The 11 crystals of space group P3m1 that contain selenium in the table are listed with their minimum direct gaps. These were obtained from calculations with HSE06@PBE in GPAW 26.7.0. The crystal structures had been relaxed with PBEsol beforehand. The column of mean atomic mass is derived from the formula and is not a result of the calculations.

| crystal | minimum direct gap (eV) | mean atomic mass (u) |
|---|---|---|
| Mg2SeS | 3.7 | 39.9 |
| Mg6TeSe3S2 | 2.2 | 47.9 |
| Mg3CdSe2S2 | 2.6 | 50.9 |
| Zn6TeSeS4 | 1.1 | 60.6 |
| Mg3HgSe2S2 | 2.1 | 61.9 |
| Zn4TeSeS2 | 1.3 | 66.5 |
| Zn3HgSe2S2 | 1.8 | 77.3 |
| Zn3CdSe4 | 1.8 | 78.1 |
| LaYSe3 | 2.6 | 92.9 |
| MgPbSe2 | 2.1 | 97.4 |
| CdPbSeS | 2.3 | 107.7 |

The largest minimum direct gap belongs to Mg2SeS (3.7 eV), the smallest minimum direct gap to Zn6TeSeS4 (1.1 eV). Sorting by the mean atomic mass does not give any clear pattern in the minimum direct gap. The 4 crystals that contain zinc have a mean minimum direct gap of 1.5 eV. The others have a mean of 2.5 eV.